### A table of crystals of the CsCl type with their lattice parameter a and maximum zone-centre phonon frequency without LO shift

We calculated the lattice parameter a and maximum zone-centre phonon frequency without LO shift of 9 crystals of the CsCl type with PBEsol in Quantum ESPRESSO, and the table collects the results.

| crystal | a (Å) | max. phonon at Γ, no LO shift (cm⁻¹) |
|---|---|---|
| LiLa | 3.8132 | 311 |
| MgCu | 3.1048 | 246 |
| LaMg | 3.9120 | 203 |
| GaAg | 3.2327 | 123 |
| AgF | 2.9562 | 154 |
| NiSi | 2.8058 | 232 |
| TiPt | 3.1382 | 151 |
| TiRh | 3.0710 | 194 |
| MgIn | 3.5673 | 176 |

The largest lattice parameter a belongs to LaMg, at 3.9120 Å. The smallest belongs to NiSi, at 2.8058 Å. No clear link between maximum zone-centre phonon frequency without LO shift and lattice parameter a can be seen in these values. Of the crystals listed, 3 contain magnesium. Their mean lattice parameter a is 3.5280 Å, compared with 3.1695 Å for the others.